PBEsol calculations performed in SIESTA 5.4.2 provide the surface energy, work function and band gap of the 16 films that contain zinc collected here.

| crystal | crystal structure | film | surface energy (J/m²) | work function (eV) | band gap (eV) |
|---|---|---|---|---|---|
| ZnSnTeC(11-20) | R3m | 5.7 Å | 0.485 | 4.431 | 0.0 |
| Ti2ZnSi(110) | Pmmm | 4.5 Å | 2.014 | 4.353 | 0.0 |
| BaZn2Sn2(100) | P4/nmm | 4.7 Å | 0.841 | 3.076 | 0.0 |
| ZnCu2(100) | I4/mmm | 3.9 Å | 2.133 | 3.936 | 0.0 |
| ZnAl4Pd(11-20) | R-3m | 4.2 Å | 1.337 | 4.216 | 0.0 |
| ScZnPd(100) | Cmcm | 6.4 Å | 1.837 | 3.395 | 0.0 |
| ZnCu(110) | CsCl type | 10.3 Å | 1.862 | 4.486 | 0.0 |
| ZnNi(110) | P4/mmm | 9.4 Å | 2.467 | 4.053 | 0.0 |
| LaZn2(110) | Imma | 5.9 Å | 1.522 | 2.710 | 0.0 |
| ZnCoTe2(10-10) | P-3m1 | 14.5 Å | 0.443 | 4.689 | 0.0 |
| TiZn(110) | CsCl type | 11.0 Å | 2.401 | 3.771 | 0.0 |
| ZnPt3(111) | Cu3Au type | 4.5 Å | 2.074 | 5.475 | 0.0 |
| ZnAl2Ga2Pt(010) | R3m | 6.3 Å | 1.226 | 4.365 | 0.0 |
| ZnRu2Ge(110) | P4/mmm | 8.4 Å | 2.043 | 4.569 | 0.0 |
| SrZnGaPt(11-20) | R3m | 4.4 Å | 1.139 | 2.384 | 0.0 |
| MgZn3O4(010) | Amm2 | 3.9 Å | 3.081 | 5.293 | 0.0 |

No clear relation between work function and surface energy is apparent in this table.